This table holds calculated density, formation energy and volume per atom for 11 crystals of space group R-3m. The calculations used rVV10 and were run in Quantum ESPRESSO. I did not calculate the mean atomic mass. It comes directly from the chemical formula.

```
crystal      density (g/cm³)  mean atomic mass (u)  formation energy (eV/atom)  volume per atom (Å³)
Nb4Te3                   8.0                 107.8                      0.2305                  22.3
ZrAg                     8.0                  99.5                      0.0903                  20.6
Bi4Te3                   8.0                 174.1                     -0.1624                  36.3
SnSb2Te4                 6.1                 124.7                     -0.1752                  33.7
PbAs2Te2Se2              6.5                 110.0                     -0.1841                  28.1
Hf2HC                   12.3                  92.5                     -0.6320                  12.5
Zr2HC                    6.2                  48.9                     -0.6878                  13.0
Y4Te3                    5.6                 105.5                     -1.0468                  31.2
PbBr2                    5.7                 122.3                     -1.1733                  35.4
CdCl2                    4.1                  61.1                     -1.2760                  25.0
NaYF4                    3.7                  31.3                     -3.8167                  14.0
```

The mean atomic mass and the volume per atom tend to move together in this set: crystals with a higher mean atomic mass usually have a larger volume per atom. An exception to this is ZrAg. Its mean atomic mass (99.5 u) is higher than that of CdCl2 (61.1 u), yet its volume per atom (20.6 Å³) is smaller than the 25.0 Å³ of CdCl2. The volume per atom is largest for Bi4Te3 (36.3 Å³) and smallest for Hf2HC (12.5 Å³).